Band gap and mean nearest-neighbour distance computed for crystals of space group Cm

Below are calculated values of the band gap and mean nearest-neighbour distance for 18 crystals of space group Cm, obtained with PBE in VASP.

```
crystal      band gap (eV)  mean nearest-neighbour distance (Å)
Cd5Hg3Te8              0.0                                2.869
Mg4Te3Se               2.0                                2.711
Ga6Sb5As               0.0                                2.624
LuScTa2Se8             0.7                                2.526
TaNbSbPS2              0.0                                2.514
Zn2CdSe3               0.8                                2.512
Al2Ga5InP8             1.2                                2.390
Zn3SeS2                1.6                                2.380
Cu2AuAsSe3S            0.0                                2.373
MgZn3S4                2.3                                2.370
Ti2Pt2SeS7             0.4                                2.360
Li3PSeS3               2.5                                2.227
W3Mo5N8                0.0                                2.165
TiCrCN                 0.0                                2.079
Si4GeSn4C3             0.0                                2.075
Ti2SnPb3O9             2.2                                2.021
In2Cd3SiO8             0.4                                2.019
Sc3GaO6                3.6                                2.009
```

At one end of the range sits Cd5Hg3Te8, whose mean nearest-neighbour distance is 2.869 Å, and at the other end sits Sc3GaO6, with 2.009 Å. No consistent trend links the mean nearest-neighbour distance to the band gap in these data. Although the mean nearest-neighbour distance is almost identical for MgZn3S4 (2.370 Å) and Ti2Pt2SeS7 (2.360 Å), the band gap is 2.3 eV for the former and 0.4 eV for the latter.